Using GPAW 26.7.0 and PBEsol+D3(BJ), we obtained the band gaps of 8 crystals that contain cadmium, listed in the table that follows. The crystal structures had been relaxed with HSE06 before these calculations. We include the mean atomic mass for reference. It is obtained from the formula, not computed.

```
crystal,mean atomic mass (u),band gap (eV)
InCdAgSe3 (Cm),95.34,0.00
Mg2Cd3Te3Se2 (Cm),92.66,0.97
CdSiAs2 (I-42d),72.58,0.55
CdAg2SiSe2S2 (C2),72.29,0.55
CdHg2C3N6 (C2/m),52.81,1.04
MgCdS2 (P3m1),50.21,1.81
Cd2HgC3N6 (C2/m),45.46,1.38
CdCN2 (R-3m),38.11,2.27
```

Broadly, where the mean atomic mass is higher, the band gap is smaller. One departure concerns Mg2Cd3Te3Se2 and CdAg2SiSe2S2. With 92.66 u, Mg2Cd3Te3Se2 has a higher mean atomic mass than CdAg2SiSe2S2 with 72.29 u, but its band gap is larger: 0.97 eV compared with 0.55 eV. The 3 crystals that contain selenium have a mean band gap of 0.51 eV, compared with 1.41 eV for the rest.